**Computed values of net spin moment per atom and mean nearest-neighbour distance for films with (0001) faces**

For 7 films with (0001) faces, the net spin moment per atom and mean nearest-neighbour distance were calculated with PBE in VASP 6.6.1, and the results are collected in the following table.

| crystal | crystal structure | film | net moment per atom (μB) | mean nearest-neighbour distance (Å) |
|---|---|---|---|---|
| Gd(0001) | hcp | 5.8 Å | 7.7 | 3.41 |
| FeCo2(0001) | CdI2 type | 12.3 Å | 2.0 | 2.49 |
| GdCl3(0001) | P6_3/m | 6.1 Å | 1.8 | 2.72 |
| Co(0001) | hcp | 6.0 Å | 1.7 | 2.45 |
| Ni(0001) | hcp | 10.2 Å | 0.6 | 2.47 |
| Al3Co2(0001) | – | 12 Å, Co at the surface | 0.5 | 2.49 |
| TiNiO3(0001) | R-3 | 13.8 Å | 0.4 | 1.89 |

The largest net spin moment per atom in the table is found for Gd(0001) (7.7 μB), and the smallest net spin moment per atom for TiNiO3(0001) (0.4 μB). The mean nearest-neighbour distance tends to be larger where the net spin moment per atom is larger. An exception is provided by Co(0001) and Al3Co2(0001). The net spin moment per atom is larger for Co(0001), at 1.7 μB compared with 0.5 μB, yet the mean nearest-neighbour distance of Co(0001) is smaller, at 2.45 Å compared with 2.49 Å.